# Crystals of three elements: volume per atom and density

We calculate the volume per atom and density of 8 crystals of three elements. We use LAK and run the calculations in VASP. The table below shows the results. The column of mean atomic mass needs no calculation. The formula determines it.

| crystal | structure | volume per atom (Å³) | density (g/cm³) | mean atomic mass (u) |
|---|---|---|---|---|
| TlHgBr3 | cubic perovskite | 35.6 | 6.022 | 128.94 |
| Cs3AuGe4 | Pmmn | 38.3 | 4.803 | 110.78 |
| HfAlPd2 | Heusler | 16.9 | 10.261 | 104.58 |
| GaInAs2 | P-4m2 | 26.9 | 5.166 | 83.60 |
| CoPtO2 | R-3m | 10.8 | 10.986 | 71.50 |
| Co8Si3Ge5 | R3 | 11.8 | 8.101 | 57.43 |
| ZrHfO4 | I4_1/a | 11.5 | 8.056 | 55.62 |
| LaMnO3 | cubic perovskite | 12.2 | 6.561 | 48.37 |

Crystals with a higher density mostly have a smaller volume per atom. An exception is HfAlPd2 against ZrHfO4: HfAlPd2 has the higher density of the two (10.261 g/cm³ against 8.056 g/cm³), yet its volume per atom of 16.9 Å³ is larger than that of ZrHfO4 (11.5 Å³). The atoms of HfAlPd2 are heavier on average than those of ZrHfO4, at 104.58 u against 55.62 u. This explains the higher density of HfAlPd2, even though its volume per atom is larger.